## Calculated defect formation energy and maximum shift of a host atom of point defects in crystals that contain aluminium

Here you will find 10 point defects in crystals that contain aluminium with their defect formation energy and maximum shift of a host atom, each value calculated using MACE-MPA-0+D3(BJ) as implemented in MACE.

```json
[
  {"crystal": "GaAlP2", "crystal structure": "P3m1", "defect": "P interstitial, cell of 37 atoms", "defect formation energy (eV)": 2.485, "max. shift of a host atom (Å)": 1.20},
  {"crystal": "AlInSbP", "crystal structure": "Pmm2", "defect": "P vacancy, cell of 31 atoms", "defect formation energy (eV)": 2.017, "max. shift of a host atom (Å)": 0.72},
  {"crystal": "Al4GaB3P8", "crystal structure": "Cm", "defect": "P vacancy (site 1 of 6), cell of 31 atoms", "defect formation energy (eV)": 1.418, "max. shift of a host atom (Å)": 0.51},
  {"crystal": "Al6Se5S", "crystal structure": "Cm", "defect": "Se vacancy (site 1 of 5), cell of 35 atoms", "defect formation energy (eV)": 2.934, "max. shift of a host atom (Å)": 0.45},
  {"crystal": "Al2O3", "crystal structure": "C2/m", "defect": "Al vacancy (6-fold site), cell of 29 atoms", "defect formation energy (eV)": 4.915, "max. shift of a host atom (Å)": 0.37},
  {"crystal": "Mg2AlGa3O8", "crystal structure": "Cm", "defect": "Ga vacancy (4-fold site), cell of 27 atoms", "defect formation energy (eV)": 9.155, "max. shift of a host atom (Å)": 0.25},
  {"crystal": "AlBN2", "crystal structure": "R3m", "defect": "B-on-Al antisite, cell of 64 atoms", "defect formation energy (eV)": -0.029, "max. shift of a host atom (Å)": 0.20},
  {"crystal": "AlInP2", "crystal structure": "R3m", "defect": "P-on-Al antisite, cell of 28 atoms", "defect formation energy (eV)": 2.536, "max. shift of a host atom (Å)": 0.15},
  {"crystal": "Al2SbP", "crystal structure": "P-4m2", "defect": "Al-on-Sb antisite, cell of 32 atoms", "defect formation energy (eV)": 1.577, "max. shift of a host atom (Å)": 0.14},
  {"crystal": "Al2BAs3", "crystal structure": "P3m1", "defect": "As-on-Al antisite (site 2 of 2), cell of 24 atoms", "defect formation energy (eV)": 1.453, "max. shift of a host atom (Å)": 0.13}
]
```

- If you sort the entries by maximum shift of a host atom, the defect formation energy does not follow any clear pattern.
- The largest maximum shift of a host atom in the table belongs to the P interstitial in GaAlP2, at 1.20 Å. At the other end, the As-on-Al antisite in Al2BAs3 has the smallest maximum shift of a host atom, at 0.13 Å.
- A mean maximum shift of a host atom of 0.65 Å is found for the 3 crystals that contain gallium, against 0.31 Å for the remaining ones.

These are neutral defects. Any atom added or removed is taken from or given to the pure element.